### Computed effective hole mass, elastic constant C44 and elastic constant C12 of selected crystals that contain phosphorus

This section collects effective hole mass, elastic constant C44 and elastic constant C12 for 10 crystals that contain phosphorus. All values are my own WC results from GPAW 26.7.0.

| crystal | structure | hole mass (mₑ) | C44 (GPa) | C12 (GPa) |
|---|---|---|---|---|
| Na3P | ReO3 type | 1.4 | 2.4 | 0.87 |
| ZrCoP | half-Heusler | 1.2 | 82.6 | 115.09 |
| AlP | wurtzite | 0.4 | 36.0 | 61.51 |
| BP | wurtzite | 0.4 | 134.0 | 63.83 |
| BP | zinc blende | 0.3 | 187.7 | 81.24 |
| Al3As2P | P3m1 | 0.3 | 36.5 | 49.90 |
| ScPdP | half-Heusler | 0.2 | 62.0 | 114.18 |
| GaP | wurtzite | 0.2 | 40.3 | 57.90 |
| InP | zinc blende | 0.1 | 43.5 | 53.65 |
| Ga5As4P | I-4 | 0.1 | 55.2 | 44.88 |

For these crystals, effective hole mass and elastic constant C12 appear unrelated.